# Outward shift of the neighbours and maximum shift of a host atom of point defects in crystals that contain tellurium

For 14 point defects in crystals that contain tellurium, the outward shift of the neighbours and maximum shift of a host atom were calculated with rev-vdW-DF2 using VASP 6.6.1, and the results are collected in the table below.

| crystal | crystal structure | defect | mean outward shift of neighbours (Å) | max. shift of a host atom (Å) |
|---|---|---|---|---|
| HfTe2 | CdI2 type | Te vacancy, −2.4% biaxial strain in the (0001) plane, cell of 26 atoms | 0.3 | 0.253 |
| In2TeSe | Pmn2_1 | In vacancy (site 1 of 4), cell of 31 atoms | −0.4 | 1.670 |
| WMoTe3Se | P3m1 | Se-on-Te antisite (site 2 of 3), cell of 24 atoms | 0.0 | 0.041 |
| SnBiSbTe4 | R3m | Sb vacancy, cell of 27 atoms | 0.0 | 0.203 |
| PdTe2 | Pa-3 | Te vacancy, cell of 23 atoms | 0.0 | 0.256 |
| WMoTe3S | P3m1 | Te vacancy (site 3 of 3), cell of 23 atoms | 0.0 | 0.053 |
| AlGe2SbTe5 | P3m1 | Al-on-Te antisite (next to 3 Al and 3 Ge), cell of 36 atoms | −0.1 | 0.215 |
| YInGe2Te5 | P3m1 | Te vacancy (next to 3 Ge and 3 Y), cell of 35 atoms | 0.0 | 0.175 |
| PtTe | R-3m | Te-on-Pt antisite, cell of 28 atoms | 0.2 | 0.366 |
| TaMoTeSe3 | P3m1 | Mo-on-Se antisite (site 1 of 3), cell of 24 atoms | −0.2 | 0.206 |
| Ge2SbAsTe5 | P3m1 | Te vacancy (next to 3 As and 3 Ge), cell of 35 atoms | 0.0 | 0.199 |
| GeBiSb3Te7 | P3m1 | Te vacancy (site 2 of 7), cell of 35 atoms | −0.2 | 0.158 |
| PdPtTe4 | P2_1/c | Te-on-Pt antisite, cell of 24 atoms | 0.2 | 0.262 |
| GeBi2Te4 | R-3m | Ge-on-Te antisite (3-fold site), cell of 28 atoms | −0.2 | 0.281 |

In this table there is no clear relation between the outward shift of the neighbours and the maximum shift of a host atom. The largest maximum shift of a host atom here is that of the In vacancy in In2TeSe, 1.670 Å, and the smallest is found for the Se-on-Te antisite in WMoTe3Se, 0.041 Å. The mean maximum shift of a host atom is 0.639 Å among the 3 crystals that contain selenium and 0.220 Å among the remainder.